## Calculated density, mean nearest-neighbour distance and density of states near the Fermi level for crystals of space group Imma

For 9 crystals of space group Imma, we calculated the density, mean nearest-neighbour distance and density of states near the Fermi level with PBE, using SIESTA. The results are given below.

| crystal | density (g/cm³) | mean nearest-neighbour distance (Å) | DOS within 0.2 eV of the Fermi level (states/eV per atom) |
|---|---|---|---|
| LaCoO3 | 7.084 | 2.0478 | 0.8 |
| Si4C | 2.549 | 2.1416 | 0.1 |
| SrNbO3 | 5.687 | 2.1618 | 0.3 |
| ZrTiMn | 6.503 | 2.6630 | 0.9 |
| TiVRe | 10.098 | 2.6865 | 0.5 |
| YCoCu | 7.391 | 2.6899 | 0.9 |
| YNiCu | 7.302 | 2.7043 | 0.7 |
| HfVRe | 13.662 | 2.7606 | 0.5 |
| ZrVRe | 10.630 | 2.7737 | 0.6 |

HfVRe has the highest density in the table, and Si4C has the lowest density. The mean nearest-neighbour distance mostly increases together with the density. Compared with SrNbO3, LaCoO3 has a higher density (7.084 g/cm³ against 5.687 g/cm³) but a smaller mean nearest-neighbour distance (2.0478 Å against 2.1618 Å), contrary to the trend. A second exception is found for TiVRe and YNiCu. TiVRe has the higher density of the two (10.098 g/cm³ against 7.302 g/cm³), yet its mean nearest-neighbour distance is smaller than that of YNiCu (2.6865 Å against 2.7043 Å). Along the series TiVRe 10.098 g/cm³, ZrVRe 10.630 g/cm³, HfVRe 13.662 g/cm³, each step down the group raises the density. The 3 crystals that contain rhenium have a mean density of 11.463 g/cm³, compared with 6.086 g/cm³ for the others.